Below are surface energy and net spin moment per atom of 14 films that contain oxygen. All values come from PBE calculations in VASP.

<table>
<tr><th>crystal</th><th>crystal structure</th><th>film</th><th>surface energy (J/m²)</th><th>net moment per atom (μB)</th></tr>
<tr><td>FeCuSeO(11-20)</td><td>P3m1</td><td>5.2 Å</td><td>0.090</td><td>0.911</td></tr>
<tr><td>Pr2O3(0001)</td><td>P-3m1</td><td>6.0 Å</td><td>0.634</td><td>0.800</td></tr>
<tr><td>VMnO4(001)</td><td>P2_1/c</td><td>4.9 Å</td><td>0.635</td><td>0.667</td></tr>
<tr><td>NbMnO4(100)</td><td>I-4m2</td><td>7.9 Å</td><td>0.418</td><td>0.667</td></tr>
<tr><td>CrO2(100)</td><td>P4_2/mnm</td><td>4.4 Å</td><td>0.856</td><td>0.667</td></tr>
<tr><td>LiCoO2(110)</td><td>P4/mmm</td><td>6.3 Å</td><td>0.291</td><td>0.609</td></tr>
<tr><td>TaCrO4(100)</td><td>Cmmm</td><td>6.5 Å</td><td>1.269</td><td>0.468</td></tr>
<tr><td>VO2(100)</td><td>C2/m</td><td>17.2 Å</td><td>0.740</td><td>0.333</td></tr>
<tr><td>Li2CrO3(010)</td><td>Cc</td><td>8.4 Å</td><td>0.824</td><td>0.333</td></tr>
<tr><td>NbVO4(100)</td><td>I-4m2</td><td>7.8 Å</td><td>0.611</td><td>0.333</td></tr>
<tr><td>TiRuO4(100)</td><td>Cmmm</td><td>6.5 Å</td><td>0.747</td><td>0.312</td></tr>
<tr><td>Ba2RuO4(001)</td><td>I4/mmm</td><td>20.4 Å</td><td>0.363</td><td>0.222</td></tr>
<tr><td>VGeO4(010)</td><td>Cmmm</td><td>12.9 Å</td><td>0.299</td><td>0.166</td></tr>
<tr><td>Zr3VO8(001)</td><td>Immm</td><td>10.2 Å</td><td>0.532</td><td>0.083</td></tr>
</table>

There is no evident relation between the net spin moment per atom and the surface energy among the crystals listed. Separating the 3 crystals that contain chromium gives a mean surface energy of 0.983 J/m² for them and 0.487 J/m² for the rest. The highest surface energy is found for TaCrO4(100) and the lowest surface energy for FeCuSeO(11-20), at 1.269 J/m² and 0.090 J/m².